The table lists the density, mean nearest-neighbour distance and minimum direct gap of 9 crystals with the rock-salt structure, calculated with optB88-vdW in VASP. Unlike the other columns, the mean atomic mass was derived from the formula.

\begin{tabular}{lrrrr}
\hline
crystal & mean atomic mass (u) & density (g/cm³) & mean nearest-neighbour distance (Å) & minimum direct gap (eV) \\
\hline
CaS & 36.1 & 2.6 & 2.841 & 3.16 \\
TlI & 165.6 & 6.4 & 3.505 & 2.04 \\
CaSe & 59.5 & 3.8 & 2.963 & 2.98 \\
YN & 51.5 & 5.8 & 2.447 & 0.64 \\
PbSe & 143.1 & 8.0 & 3.100 & 0.44 \\
NaCl & 29.2 & 2.2 & 2.795 & 5.19 \\
MgS & 28.2 & 2.7 & 2.604 & 3.80 \\
SrSe & 83.3 & 4.5 & 3.131 & 2.79 \\
PbTe & 167.4 & 7.9 & 3.276 & 0.84 \\
\hline
\end{tabular}

The mean nearest-neighbour distance ranges from 2.447 Å for YN to 3.505 Å for TlI. With some exceptions, the crystals with a larger mean nearest-neighbour distance are also those with a higher mean atomic mass. One deviation concerns NaCl and YN: with 2.795 Å against 2.447 Å, NaCl has the larger mean nearest-neighbour distance, yet its mean atomic mass, 29.2 u, is lower than the 51.5 u of YN.